Calculated change in volume per atom and density of states near the Fermi level for point defects in crystals that contain tungsten

Here are 13 point defects in crystals that contain tungsten, and for each one we've got the change in volume per atom and density of states near the Fermi level, computed with r2SCAN+rVV10 using the unnamed plane-wave code.

| crystal | crystal structure | defect | change in volume (%) | DOS within 0.4 eV of the Fermi level (states/eV per atom) |
|---|---|---|---|---|
| WSi2 | I4/mmm | Ca-doped, cell of 27 atoms | 3.46 | 0.181 |
| NbWS4 | P-6m2 | Bi-doped, cell of 24 atoms | 4.09 | 0.192 |
| ReW3SeS7 | P3m1 | Te-doped, cell of 36 atoms | 2.02 | 0.213 |
| Ta2W3Si8Ge2 | Fmm2 | 25% Ga | 0.08 | 0.242 |
| TaW3Se4S4 | P3m1 | Al-doped, cell of 36 atoms | 0.89 | 0.314 |
| WMoN2 | P3m1 | B-doped, cell of 32 atoms | 0.64 | 0.320 |
| TaWN2 | Pmm2 | 8.33% C | 0.22 | 0.339 |
| WMoTe2Se2 | Pm | 25% Sb | -0.75 | 0.353 |
| ReWTeS3 | P2_1/m | Se-doped, cell of 24 atoms | 0.65 | 0.356 |
| NbWTe2Se2 | P-6m2 | 25% Sb | -1.40 | 0.386 |
| Ir3W | P6_3/mmc | Ru-doped, cell of 24 atoms | -0.20 | 0.498 |
| ReW6 | C2/m | 4.17% V | -0.64 | 0.550 |
| Rh3W | P6_3/mmc | Ta-doped, cell of 24 atoms | 0.42 | 0.648 |

Crystals with a larger change in volume per atom mostly have a lower density of states near the Fermi level. One exception is Ta-doped Rh3W against WMoTe2Se2 with 25% Sb: Ta-doped Rh3W has the larger change in volume per atom (0.42 % versus -0.75 %), but its density of states near the Fermi level is higher, 0.648 states/eV per atom versus 0.353 states/eV per atom.